### Band gaps across crystals that contain cadmium

I ran HSE06 calculations in PySCF for 8 crystals that contain cadmium. The table gives their band gaps. The crystal structures had been relaxed beforehand with PBE, a different method from the one used here. The mean atomic mass is not a result of the calculations. It follows from the formula.

| crystal | structure | mean atomic mass (u) | band gap (eV) |
|---|---|---|---|
| HgCdSe2 | P3m1 | 117.74 | 0.2 |
| Cd4Te3Se | P-43m | 113.93 | 1.0 |
| Cd3HgSe4 | Pm | 106.71 | 0.7 |
| Cd2SeS | P3m1 | 83.96 | 1.3 |
| ZnCdSe2 | Pmc2_1 | 83.93 | 1.5 |
| CdS | rock salt | 72.23 | 0.9 |
| CsCdCl3 | cubic perovskite | 70.33 | 2.7 |
| CdF2 | fluorite | 50.14 | 4.6 |

Crystals with a larger band gap mostly have a lower mean atomic mass. It is a tendency, not a strict rule. Cd2SeS is one case that doesn't fit. Its band gap of 1.3 eV is larger than the 0.9 eV of CdS. Its mean atomic mass of 83.96 u is higher than the 72.23 u of CdS.

CdF2 comes out with the largest band gap, 4.6 eV. At the other end is HgCdSe2, with 0.2 eV. The mean band gap is 0.9 eV for the 5 crystals that contain selenium. It is 2.7 eV for all others.